### Computed values of net spin moment per atom, degree of spin polarisation near the Fermi level and mean nearest-neighbour distance for crystals that contain aluminium

Listed in the table are the net spin moment per atom, degree of spin polarisation near the Fermi level and mean nearest-neighbour distance of 7 crystals that contain aluminium, computed with PBE using the unnamed code.

| crystal | net moment per atom (μB) | degree of spin polarisation (%) | mean nearest-neighbour distance (Å) |
|---|---|---|---|
| TiAl2BiO6 (R32) | 0.10 | 99.92 | 1.96 |
| TiNbAl2Co4 (R-3m) | 0.38 | 93.25 | 2.54 |
| La2AlRuO6 (I4/m) | 0.10 | 92.46 | 2.04 |
| AlRuBi2O6 (I4/m) | 0.11 | 88.23 | 2.04 |
| Al2TlCuO4 (P-6m2) | 0.02 | 43.31 | 1.97 |
| MnAl2Ag (P4/mmm) | 0.51 | 11.15 | 2.64 |
| VAl2Ge (P4/mmm) | 0.33 | 1.82 | 2.74 |

The net spin moment per atom follows the mean nearest-neighbour distance fairly well here. In most pairs of crystals, the one with the larger mean nearest-neighbour distance also has the larger net spin moment per atom. Al2TlCuO4 and TiAl2BiO6 are an example that does not fit. Although the mean nearest-neighbour distance of Al2TlCuO4 is larger (1.97 Å, versus 1.96 Å for TiAl2BiO6), its net spin moment per atom is smaller (0.02 μB, versus 0.10 μB). Of all the crystals in the table, VAl2Ge has the largest mean nearest-neighbour distance, at 2.74 Å, and TiAl2BiO6 the smallest mean nearest-neighbour distance, at 1.96 Å.